The table below lists the band gap, mean nearest-neighbour distance and formation energy of 11 crystals of space group P3m1, as calculated with PBEsol+D3(BJ) in GPAW 26.7.0. The mean atomic mass is included for reference. It is obtained from the formula and does not depend on the calculations.

<table>
<tr><th>crystal</th><th>mean atomic mass (u)</th><th>band gap (eV)</th><th>mean nearest-neighbour distance (Å)</th><th>formation energy (eV/atom)</th></tr>
<tr><td>Al2GaP2N</td><td>33</td><td>0.000</td><td>2.124</td><td>-0.486</td></tr>
<tr><td>B3SbAsP</td><td>43</td><td>0.390</td><td>2.027</td><td>0.057</td></tr>
<tr><td>GaInN2</td><td>53</td><td>0.342</td><td>2.003</td><td>-0.272</td></tr>
<tr><td>GaInP2</td><td>62</td><td>0.723</td><td>2.399</td><td>-0.220</td></tr>
<tr><td>Ga3SbAsP</td><td>73</td><td>0.000</td><td>2.431</td><td>-0.178</td></tr>
<tr><td>GaInAs2</td><td>84</td><td>0.000</td><td>2.486</td><td>-0.165</td></tr>
<tr><td>In3SbAsP</td><td>95</td><td>0.000</td><td>2.594</td><td>-0.062</td></tr>
<tr><td>AlIn2Sb2As</td><td>96</td><td>0.000</td><td>2.607</td><td>-0.059</td></tr>
<tr><td>Ga3InSb4</td><td>101</td><td>0.000</td><td>2.640</td><td>-0.033</td></tr>
<tr><td>Ga2InSb3</td><td>103</td><td>0.000</td><td>2.644</td><td>-0.034</td></tr>
<tr><td>GaInSb2</td><td>107</td><td>0.000</td><td>2.665</td><td>-0.010</td></tr>
</table>

Where the mean atomic mass is higher, the mean nearest-neighbour distance is usually larger too. The comparison of GaInN2 with Al2GaP2N runs against this tendency. Although the mean atomic mass of GaInN2 is higher, at 53 u compared with 33 u, its mean nearest-neighbour distance of 2.003 Å is smaller than the 2.124 Å of Al2GaP2N.